**Calculated volume per atom, bulk modulus and formation energy of crystals that contain copper**

For 7 crystals that contain copper, the table gives volume per atom, bulk modulus and formation energy. The values come from PBEsol calculations run in the unnamed code.

\begin{tabular}{lrrrr}
\hline
crystal & structure & volume per atom (Å³) & bulk modulus (GPa) & formation energy (eV/atom) \\
\hline
Ni7Cu & Fm-3m & 10.475 & 221 & 0.0158 \\
Cu2AgRh & Heusler & 13.215 & 177 & 0.1389 \\
CoCu2Au3Sn6 & P-3m1 & 19.957 & 99 & -0.1340 \\
Cu2AgSb & P-6m2 & 17.348 & 101 & 0.1856 \\
In2CuSbSe2 & I-4m2 & 27.376 & 54 & -0.2417 \\
AlCuSn & Ima2 & 17.138 & 91 & -0.0447 \\
Cu4Pt & Immm & 12.175 & 189 & -0.0666 \\
\hline
\end{tabular}

On the whole, bulk modulus runs against volume per atom: where the volume per atom is larger, the bulk modulus tends to be lower. The trend does not hold for CoCu2Au3Sn6 and AlCuSn. Although the volume per atom of CoCu2Au3Sn6 is larger (19.957 Å³ versus 17.138 Å³), its bulk modulus is higher (99 GPa versus 91 GPa).